**Crystals of space group Fm-3m: band gap, lattice parameter a and formation energy**

We calculated the band gap, lattice parameter a and formation energy of 7 crystals of space group Fm-3m with PBE+D3, using CP2K 2026.2. The results are shown in the table below.

| crystal | band gap (eV) | a (Å) | formation energy (eV/atom) |
|---|---|---|---|
| In3Sn | 0.000 | 7.589 | 0.0101 |
| Rb2SnI6 | 0.000 | 11.789 | -1.2490 |
| LaB12 | 0.000 | 7.601 | -0.1903 |
| Rb2SnBr6 | 0.945 | 10.851 | -1.5248 |
| Ba2SbPO6 | 1.823 | 8.180 | -2.0954 |
| Rb2SnCl6 | 2.171 | 10.327 | -1.6774 |
| Cs2CaZnBr6 | 2.414 | 11.084 | -1.8982 |

The crystal with the highest formation energy is In3Sn (0.0101 eV/atom), and the one with the lowest formation energy is Ba2SbPO6 (-2.0954 eV/atom). There is a tendency in the table: where the band gap is larger, the formation energy is usually lower. It is a tendency, not a strict law, so some crystals may not follow it.

One exception is given by Rb2SnCl6 and Ba2SbPO6, with values of band gap of 2.171 eV and 1.823 eV and values of formation energy of -1.6774 eV/atom and -2.0954 eV/atom. Here the crystal with the larger band gap, Rb2SnCl6, has the higher formation energy. A simple series shows a clear trend. In Rb2SnCl6 -1.6774 eV/atom, Rb2SnBr6 -1.5248 eV/atom, Rb2SnI6 -1.2490 eV/atom, one element is replaced by the next one down its group, and each replacement raises the formation energy. Measured band gaps are usually larger than those calculated with PBE+D3.